### Table of density and volume per atom for crystals of space group Imm2

I ran MACE-MPA-0 calculations in MACE for 7 crystals of space group Imm2 and collected their density and volume per atom in the table below. Mean atomic masses are taken from the formulas, not from the calculations.

| crystal | mean atomic mass (u) | density (g/cm³) | volume per atom (Å³) |
|---|---|---|---|
| CoIr3 | 158.9 | 19.3 | 13.693 |
| RbK3Te4Se | 88.0 | 3.2 | 45.391 |
| ZnCd3O4 | 58.3 | 6.5 | 14.991 |
| Si2Sn | 58.3 | 3.9 | 25.057 |
| Si3Ge2 | 45.9 | 3.6 | 21.453 |
| Si9Ge5 | 44.0 | 3.4 | 21.366 |
| KAlRu2O6 | 36.4 | 5.4 | 11.148 |

In general, a larger volume per atom goes with a lower density in this set, with some exceptions. Not every crystal fits. Compared with Si9Ge5, Si2Sn has a larger volume per atom (25.057 Å³ versus 21.366 Å³) but a higher density (3.9 g/cm³ versus 3.4 g/cm³). Although Si2Sn has the larger volume per atom, it is denser than Si9Ge5 because its atoms are heavier on average, 58.3 u against 44.0 u. CoIr3 has the highest density in the table, at 19.3 g/cm³, and RbK3Te4Se the lowest density, at 3.2 g/cm³. The 3 crystals that contain silicon have a mean density of 3.6 g/cm³. For the others the mean is 8.6 g/cm³.